We report the densities of 12 crystals that contain molybdenum, calculated at the PBEsol level with VASP. Mean atomic masses are taken from the chemical formulas rather than from the calculations.

```
crystal            density (g/cm³)  mean atomic mass (u)
MgMoO4 (I4_1/amd)              4.1                  30.7
W3MoSe12 (P4/mmm)              5.7                  99.7
Cr3MoSi4 (R3)                  6.1                  45.5
Ti3CrMo2N6 (P-6)               6.5                  39.3
NdMo6Se8 (R-3)                 7.5                  90.1
HfTi2MoC4 (C2/m)               8.3                  52.3
TaNbWMoAs8 (Cm)                9.3                  96.1
ZrHfMo4N6 (P-3m1)              9.8                  61.5
CoMo (CsCl type)               9.9                  77.4
IrMo3 (Pm-3n)                 13.2                 120.0
TaW2Mo2 (Cm)                  15.5                 148.1
Ta2W3Mo (Cmm2)                17.2                 168.2
```

In this set, the density spans 4.1 g/cm³ (MgMoO4) to 17.2 g/cm³ (Ta2W3Mo). As a general tendency, the density is higher in crystals whose mean atomic mass is higher. Compare W3MoSe12 and HfTi2MoC4: the mean atomic mass is higher for W3MoSe12 (99.7 u against 52.3 u), while the density of W3MoSe12 is lower (5.7 g/cm³ against 8.3 g/cm³). Although its atoms are heavier, W3MoSe12 is the less dense of the two because they take up more room, with a volume per atom of 29.203 Å³ against 10.486 Å³ for HfTi2MoC4. The 3 crystals that contain tantalum have a mean density of 14.0 g/cm³, compared with 7.9 g/cm³ for the rest.